**Tabulated substitution energy and gap between filled and empty levels for point defects in crystals that contain oxygen**

The table that follows gives calculated values of substitution energy and gap between filled and empty levels for 14 point defects in crystals that contain oxygen. All calculations were run in VASP with HSE06.

<table>
<tr><th>crystal</th><th>crystal structure</th><th>defect</th><th>substitution energy (eV)</th><th>gap between filled and empty levels (eV)</th></tr>
<tr><td>Y2O3</td><td>C2/m</td><td>Lu-doped, cell of 30 atoms</td><td>0.2</td><td>5.64</td></tr>
<tr><td>MgSiO3</td><td>Pnma</td><td>Se-doped, cell of 40 atoms</td><td>8.6</td><td>5.46</td></tr>
<tr><td>SiO2</td><td>P4_2/mnm</td><td>Pt-doped, cell of 48 atoms</td><td>7.8</td><td>5.04</td></tr>
<tr><td>In2Si2O7</td><td>C2/m</td><td>Bi-doped, cell of 33 atoms</td><td>1.4</td><td>4.47</td></tr>
<tr><td>ScTaO4</td><td>P2/c</td><td>Bi-doped, cell of 24 atoms</td><td>8.3</td><td>3.98</td></tr>
<tr><td>Ba2LaTaO6</td><td>R-3</td><td>Se-doped, cell of 30 atoms</td><td>3.4</td><td>3.71</td></tr>
<tr><td>CuScO2</td><td>P6_3/mmc</td><td>Y-doped, cell of 32 atoms</td><td>0.3</td><td>3.66</td></tr>
<tr><td>MgWO4</td><td>P2/c</td><td>S-doped, cell of 24 atoms</td><td>4.4</td><td>3.48</td></tr>
<tr><td>CaMoO4</td><td>I4_1/a</td><td>Se-doped, cell of 24 atoms</td><td>4.3</td><td>3.19</td></tr>
<tr><td>Ca2PtO4</td><td>Pbam</td><td>S-doped, cell of 28 atoms</td><td>1.6</td><td>2.53</td></tr>
<tr><td>Ta2O5</td><td>Cmmm</td><td>Se-doped, cell of 42 atoms</td><td>4.9</td><td>2.44</td></tr>
<tr><td>ZrO2</td><td>P2_1/c</td><td>Ge-doped, cell of 24 atoms</td><td>10.0</td><td>1.74</td></tr>
<tr><td>LiTaO3</td><td>R3c</td><td>Ge-doped, cell of 40 atoms</td><td>9.7</td><td>1.33</td></tr>
<tr><td>Bi2SeO2</td><td>I4/mmm</td><td>Te-doped, cell of 25 atoms</td><td>0.5</td><td>0.96</td></tr>
</table>

Of the crystals listed, Lu-doped Y2O3 has the largest gap between filled and empty levels, at 5.64 eV, and Te-doped Bi2SeO2 the smallest, at 0.96 eV. In this set, knowing the gap between filled and empty levels of a crystal says little about its substitution energy. Of the crystals listed, 3 contain silicon. Their mean gap between filled and empty levels is 4.99 eV, against 2.97 eV for the remainder.

Each defect is taken as neutral, and its energy is stated for atoms exchanged with the pure elements.